The formation energy, density and lattice parameter a of 18 crystals of space group P3m1 that contain carbon were obtained from LDA calculations run in GPAW 26.7.0, and the results are tabulated here. No calculation was needed for the mean atomic mass, which followed from the formula. Calculations of this kind did not show whether all of these crystals can be made, and some of them exist only on paper.

```json
[
  {"crystal": "GePb3C2", "mean atomic mass (u)": 120, "formation energy (eV/atom)": 1.1481, "density (g/cm³)": 9.40, "a (Å)": 3.6479},
  {"crystal": "Si4Ge3Pb2C3", "mean atomic mass (u)": 65, "formation energy (eV/atom)": 0.5368, "density (g/cm³)": 6.24, "a (Å)": 3.3654},
  {"crystal": "Ta3Si3Ge5C", "mean atomic mass (u)": 84, "formation energy (eV/atom)": 0.4091, "density (g/cm³)": 7.24, "a (Å)": 3.5645},
  {"crystal": "Ge7C", "mean atomic mass (u)": 65, "formation energy (eV/atom)": 0.3508, "density (g/cm³)": 5.51, "a (Å)": 3.7984},
  {"crystal": "Si3Ge2C", "mean atomic mass (u)": 40, "formation energy (eV/atom)": 0.3366, "density (g/cm³)": 3.92, "a (Å)": 3.6138},
  {"crystal": "Si2Ge5C", "mean atomic mass (u)": 54, "formation energy (eV/atom)": 0.2984, "density (g/cm³)": 4.75, "a (Å)": 3.7553},
  {"crystal": "Mo3Si5C8", "mean atomic mass (u)": 33, "formation energy (eV/atom)": 0.1809, "density (g/cm³)": 4.95, "a (Å)": 3.0680},
  {"crystal": "Hf2GeSnC2", "mean atomic mass (u)": 95, "formation energy (eV/atom)": 0.1586, "density (g/cm³)": 8.94, "a (Å)": 3.4407},
  {"crystal": "TaSi3Ge2C2", "mean atomic mass (u)": 54, "formation energy (eV/atom)": 0.1459, "density (g/cm³)": 6.29, "a (Å)": 3.0993},
  {"crystal": "HfSi3Ge2C2", "mean atomic mass (u)": 54, "formation energy (eV/atom)": 0.0845, "density (g/cm³)": 6.05, "a (Å)": 3.1279},
  {"crystal": "Si3GeC2", "mean atomic mass (u)": 30, "formation energy (eV/atom)": 0.0610, "density (g/cm³)": 3.93, "a (Å)": 3.0546},
  {"crystal": "TiSiC2", "mean atomic mass (u)": 25, "formation energy (eV/atom)": -0.0920, "density (g/cm³)": 3.69, "a (Å)": 3.2255},
  {"crystal": "VMoSiC", "mean atomic mass (u)": 47, "formation energy (eV/atom)": -0.2409, "density (g/cm³)": 6.77, "a (Å)": 2.8399},
  {"crystal": "TaWMo2C4", "mean atomic mass (u)": 76, "formation energy (eV/atom)": -0.2582, "density (g/cm³)": 12.27, "a (Å)": 2.9013},
  {"crystal": "TaNbVC3", "mean atomic mass (u)": 60, "formation energy (eV/atom)": -0.5918, "density (g/cm³)": 9.93, "a (Å)": 3.0638},
  {"crystal": "HfTaC", "mean atomic mass (u)": 124, "formation energy (eV/atom)": -0.6347, "density (g/cm³)": 14.37, "a (Å)": 3.1310},
  {"crystal": "TiTaNbC3", "mean atomic mass (u)": 60, "formation energy (eV/atom)": -0.7890, "density (g/cm³)": 9.50, "a (Å)": 3.0926},
  {"crystal": "Zr3Mo3C2N4", "mean atomic mass (u)": 53, "formation energy (eV/atom)": -0.9229, "density (g/cm³)": 8.16, "a (Å)": 2.9760}
]
```

No crystal in the table had a lattice parameter a above that of Ge7C, which was 3.7984 Å, or below that of VMoSiC, which was 2.8399 Å. Where the lattice parameter a was larger, the formation energy was usually higher too. TiSiC2 and Mo3Si5C8 went against this. With a lattice parameter a of 3.2255 Å, TiSiC2 exceeded Mo3Si5C8, at 3.0680 Å, yet the formation energy of TiSiC2 was -0.0920 eV/atom and thus lower than the 0.1809 eV/atom of Mo3Si5C8. The values for HfTaC and Si3GeC2 did not follow the tendency either. The lattice parameter a was 3.1310 Å for HfTaC and 3.0546 Å for Si3GeC2, so it was larger for HfTaC, and yet the formation energy of HfTaC, at -0.6347 eV/atom, was lower than the 0.0610 eV/atom of Si3GeC2. For Si3GeC2 the lattice parameter a was 3.0546 Å and the formation energy 0.0610 eV/atom. For TiTaNbC3 the lattice parameter a was almost the same, 3.0926 Å, while the formation energy was clearly different, -0.7890 eV/atom.